## Computed elastic constant C44, minimum optical phonon frequency and Poisson's ratio across crystals of space group I4/mmm

Below are 7 crystals of space group I4/mmm with their elastic constant C44, minimum optical phonon frequency and Poisson's ratio, as calculated in SevenNet 0.13.0 with SevenNet-l3i5.

```
crystal   C44 (GPa)  min. optical phonon at Γ (cm⁻¹)  Poisson's ratio
Cd4CCl4           6                               42           0.4233
TaNb2C3         118                              111           0.2741
BaTiSb2          17                              −64           0.3198
Ca5Te4O          14                             −192           0.2706
ThMn2Ge2         45                               95           0.3187
Li5Br4Cl         19                              −44           0.2623
FeCo2Ni         151                              159           0.2987
```

On the whole, the elastic constant C44 and the minimum optical phonon frequency go up together: a higher elastic constant C44 tends to come with a higher minimum optical phonon frequency. The trend breaks for BaTiSb2 and Cd4CCl4. BaTiSb2 has an elastic constant C44 of 17 GPa and Cd4CCl4 one of 6 GPa, yet the minimum optical phonon frequency is −64 cm⁻¹ for BaTiSb2 and 42 cm⁻¹ for Cd4CCl4, so lower for BaTiSb2. FeCo2Ni comes out with the highest elastic constant C44, at 151 GPa, while Cd4CCl4 has the lowest elastic constant C44, at 6 GPa. A negative value in the phonon table marks an imaginary frequency, which means the structure is not stable in this form.